### Poisson's ratio, elastic constant C33, Young's modulus and bulk modulus of crystals that contain oxygen

In the following table, 14 crystals that contain oxygen are compared by their Poisson's ratio, elastic constant C33, Young's modulus and bulk modulus. These values come from calculations with PET-MAD-S 1.6 in UPET 0.3.1.

```json
[
  {"crystal": "Cd2SiGeO6", "structure": "R3", "Poisson's ratio": 0.3442, "C33 (GPa)": 260, "Young's modulus (GPa)": 174.06, "bulk modulus (GPa)": 186.2},
  {"crystal": "Ba3PtO4", "structure": "I4/mmm", "Poisson's ratio": 0.3551, "C33 (GPa)": 121, "Young's modulus (GPa)": 79.58, "bulk modulus (GPa)": 91.5},
  {"crystal": "Sr2VInO6", "structure": "P4/mmm", "Poisson's ratio": 0.2598, "C33 (GPa)": 284, "Young's modulus (GPa)": 218.11, "bulk modulus (GPa)": 151.3},
  {"crystal": "AgBiO2", "structure": "R-3m", "Poisson's ratio": 0.4133, "C33 (GPa)": 211, "Young's modulus (GPa)": 48.54, "bulk modulus (GPa)": 93.3},
  {"crystal": "RuO2", "structure": "rutile", "Poisson's ratio": 0.3065, "C33 (GPa)": 515, "Young's modulus (GPa)": 283.81, "bulk modulus (GPa)": 244.4},
  {"crystal": "Ba3HfSn2O9", "structure": "P-3m1", "Poisson's ratio": 0.2292, "C33 (GPa)": 289, "Young's modulus (GPa)": 255.52, "bulk modulus (GPa)": 157.3},
  {"crystal": "NaLiVBiO6", "structure": "R3", "Poisson's ratio": 0.2290, "C33 (GPa)": 46, "Young's modulus (GPa)": 86.79, "bulk modulus (GPa)": 53.4},
  {"crystal": "Li6MoO6", "structure": "R-3", "Poisson's ratio": 0.2694, "C33 (GPa)": 161, "Young's modulus (GPa)": 130.18, "bulk modulus (GPa)": 94.1},
  {"crystal": "AlCuO2", "structure": "P6_3/mmc", "Poisson's ratio": 0.2779, "C33 (GPa)": 581, "Young's modulus (GPa)": 237.75, "bulk modulus (GPa)": 178.4},
  {"crystal": "Ba3NiO4", "structure": "I4/mmm", "Poisson's ratio": 0.3379, "C33 (GPa)": 115, "Young's modulus (GPa)": 88.01, "bulk modulus (GPa)": 90.5},
  {"crystal": "Na2VBiO6", "structure": "R3", "Poisson's ratio": 0.2954, "C33 (GPa)": 93, "Young's modulus (GPa)": 95.43, "bulk modulus (GPa)": 77.7},
  {"crystal": "GaAgO2", "structure": "R-3m", "Poisson's ratio": 0.3591, "C33 (GPa)": 407, "Young's modulus (GPa)": 127.04, "bulk modulus (GPa)": 150.3},
  {"crystal": "Sr2VGaO6", "structure": "P4/mmm", "Poisson's ratio": 0.2387, "C33 (GPa)": 256, "Young's modulus (GPa)": 268.64, "bulk modulus (GPa)": 171.3},
  {"crystal": "SiO2", "structure": "rutile", "Poisson's ratio": 0.1947, "C33 (GPa)": 723, "Young's modulus (GPa)": 529.59, "bulk modulus (GPa)": 288.9}
]
```

SiO2 has the highest elastic constant C33 in the table (723 GPa), while the lowest elastic constant C33 belongs to NaLiVBiO6 (46 GPa). There is a general tendency for the elastic constant C33 and the bulk modulus to rise together, so a higher elastic constant C33 usually comes with a higher bulk modulus. GaAgO2 and Cd2SiGeO6 go against this tendency. GaAgO2 has the higher elastic constant C33 of the two (407 GPa against 260 GPa), but its bulk modulus (150.3 GPa) is lower than that of Cd2SiGeO6 (186.2 GPa). The mean elastic constant C33 is 117 GPa for the 3 crystals that contain bismuth and 337 GPa for the others.